**Crystals of space group P4/mmm that contain oxygen, computed bulk modulus and longitudinal speed of sound**

Calculated bulk modulus and longitudinal speed of sound for 19 crystals of space group P4/mmm that contain oxygen follow. Method: MACE-MPA-0, program: MACE 0.3.16.

| crystal | bulk modulus (GPa) | longitudinal speed of sound (km/s) |
|---|---|---|
| YTiAl2O6 | 206.46 | 8.5 |
| SrCaTa2O6 | 188.10 | 6.0 |
| BaZrAl2O6 | 175.36 | 7.5 |
| La3Al2CoO9 | 173.25 | 6.8 |
| BaHf2PbO6 | 168.25 | 5.6 |
| RbYHf2O6 | 166.11 | 6.1 |
| BaSr2Ge3O9 | 160.29 | 7.0 |
| Ba3HfNb2O9 | 156.48 | 6.1 |
| Sr2TiSnO6 | 154.61 | 7.1 |
| Ba4Zr5PbO15 | 152.35 | 6.4 |
| CaSn2PbO6 | 148.68 | 6.0 |
| SrAsNO2 | 141.16 | 6.9 |
| RbHf2GaO6 | 138.83 | 5.9 |
| NaLaPb2O6 | 119.89 | 5.1 |
| EuHfSO2 | 99.79 | 4.7 |
| SrAgO2 | 82.05 | 4.7 |
| ErBi2ClO4 | 69.26 | 3.6 |
| YBi2ClO4 | 67.20 | 3.8 |
| KCuO | 31.99 | 4.2 |

- As a rule, the longitudinal speed of sound is higher in crystals whose bulk modulus is higher.
- Compare SrCaTa2O6 and Sr2TiSnO6: bulk modulus is 188.10 GPa and 154.61 GPa, longitudinal speed of sound is 6.0 km/s and 7.1 km/s. So SrCaTa2O6 has the higher bulk modulus but the lower longitudinal speed of sound.
- Likewise, BaHf2PbO6 does not follow the tendency when set against SrAsNO2. Its bulk modulus is higher (168.25 GPa compared with 141.16 GPa), and still its longitudinal speed of sound is lower (5.6 km/s compared with 6.9 km/s).